Calculated degree of spin polarisation near the Fermi level and Fermi velocity for crystals of the Cu3Au type

For this exercise we calculated the degree of spin polarisation near the Fermi level and Fermi velocity of 11 crystals of the Cu3Au type with PBEsol, using VASP, and collected the results in the table.

| crystal | degree of spin polarisation (%) | mean Fermi velocity (×10⁵ m/s) |
|---|---|---|
| TmAl3 | 88 | 0.979 |
| PrPt3 | 86 | 1.081 |
| ErGa3 | 85 | 1.365 |
| ZrCo3 | 69 | 2.436 |
| MnAg3 | 50 | 5.185 |
| Mn3Ga | 48 | 2.037 |
| VAu3 | 42 | 2.882 |
| TaFe3 | 40 | 3.355 |
| GdRu3 | 26 | 4.028 |
| ZnFe3 | 7 | 2.839 |
| Ti3Mn | 1 | 2.861 |

The Fermi velocity is highest for MnAg3, at 5.185 ×10⁵ m/s, and lowest for TmAl3, at 0.979 ×10⁵ m/s. In most cases, the crystal with the higher degree of spin polarisation near the Fermi level has the lower Fermi velocity. MnAg3 and ZnFe3 go against this. The degree of spin polarisation near the Fermi level is higher for MnAg3 (50 %) than for ZnFe3 (7 %), whereas the Fermi velocity of MnAg3, 5.185 ×10⁵ m/s, is higher than that of ZnFe3, 2.839 ×10⁵ m/s.